Listed below are 6 crystals that contain copper together with their Poisson's ratio and Young's modulus. These values were obtained from calculations with SOGGA performed in VASP.

| crystal | structure | Poisson's ratio | Young's modulus (GPa) |
|---|---|---|---|
| CuSi2P3 | Imm2 | 0.285 | 139 |
| CuAgSi4P6 | Cm | 0.304 | 121 |
| CaCuBi | P6_3mc | 0.229 | 91 |
| CaCuBi | half-Heusler | 0.239 | 88 |
| CaCuBi | Pnma | 0.260 | 82 |
| Mg2AlCuSe4 | I-42m | 0.358 | 51 |

The Young's modulus was highest for CuSi2P3, at 139 GPa, and lowest for Mg2AlCuSe4, at 51 GPa. The values in the table gave no indication that the Young's modulus depended on the Poisson's ratio in a systematic way.